Please find below the effective electron mass and band gap of 6 crystals that contain tellurium, which I calculated with WC in FLEUR MaX-R8.1. The structures were not relaxed in these calculations but had been relaxed with PBEsol before. Band gaps calculated with WC are usually smaller than measured ones.

| crystal | electron mass (mₑ) | band gap (eV) |
|---|---|---|
| KLiTe (P4/nmm) | 0.2 | 2.48 |
| CdPb3Te4 (R-3m) | 0.1 | 0.30 |
| RbInTe2 (I4/mcm) | 0.3 | 1.01 |
| Sr4TeS3 (Pm-3m) | 0.4 | 2.03 |
| SrPb3Te4 (Pm-3m) | 0.1 | 0.79 |
| TiPbTeO2 (P4mm) | 0.6 | 0.31 |

Of the crystals in the table, KLiTe has the largest band gap, at 2.48 eV, and CdPb3Te4 has the smallest band gap, at 0.30 eV. Across these crystals, the effective electron mass and the band gap vary without any clear relation to each other. Of the crystals in the table, 3 contain lead. Their mean band gap is 0.47 eV, while that of the others is 1.84 eV.